### Calculated effective hole mass, mean nearest-neighbour distance, minimum direct gap and effective electron mass of crystals of space group R-3m

This table contains 12 crystals of space group R-3m. Their effective hole mass, mean nearest-neighbour distance, minimum direct gap and effective electron mass were not taken from experiment but calculated with PBEsol in GPAW.

```
crystal,hole mass (mₑ),mean nearest-neighbour distance (Å),minimum direct gap (eV),electron mass (mₑ)
Ca2AsCl,0.56,2.9059,1.4,0.44
ZrSn3S8,0.86,2.5685,0.7,0.43
BaMgSe2,0.33,2.9273,1.9,0.40
CsLaTe2,0.46,3.3568,1.9,0.50
ScZn2Al3O8,1.32,1.9428,3.6,0.35
KNa4AgSb2,0.37,3.0255,1.0,0.50
KIF2,2.27,2.2228,2.7,2.14
NaLuS2,0.48,2.7190,3.1,0.49
B6P,0.71,1.7609,2.4,0.37
NaCu3O2,0.78,1.8878,1.3,3.25
AlCuS2,0.70,2.1981,2.0,0.38
Mg6As3P,0.48,2.6144,0.7,0.10
```

The mean nearest-neighbour distance and the effective hole mass largely run in opposite directions: the larger the effective hole mass, the smaller the mean nearest-neighbour distance in most cases. One deviation is found for KIF2 and B6P. The effective hole mass is 2.27 mₑ for KIF2 and 0.71 mₑ for B6P, while the mean nearest-neighbour distance is 2.2228 Å and 1.7609 Å, so the mean nearest-neighbour distance of KIF2 is larger despite its larger effective hole mass. At the upper end of the range of mean nearest-neighbour distance lies CsLaTe2 with 3.3568 Å. At the lower end lies B6P with 1.7609 Å.